**Computed density and mean nearest-neighbour distance of elemental crystals**

I ran PET-OMAD-S calculations in UPET 0.3.1 for 7 elemental crystals, and the table gives their density and mean nearest-neighbour distance.

```
crystal        density (g/cm³)  mean nearest-neighbour distance (Å)
Pt (P6_3/mmc)            21.53                                 2.74
Pd (P6_3/mmc)            12.13                                 2.73
Al (P6_3/mmc)             2.76                                 2.83
Be (P4_2/mnm)             1.88                                 2.15
Mg (R-3m)                 1.80                                 3.16
Na (fcc)                  1.05                                 3.72
K (P6_3/mmc)              0.91                                 4.65
```

- The mean nearest-neighbour distance is largest for K (4.65 Å) and smallest for Be (2.15 Å).
- Crystals with a higher density mostly have a smaller mean nearest-neighbour distance.
- Pt does not follow this: its density is higher than that of Be (21.53 g/cm³ against 1.88 g/cm³), yet its mean nearest-neighbour distance is larger (2.74 Å against 2.15 Å).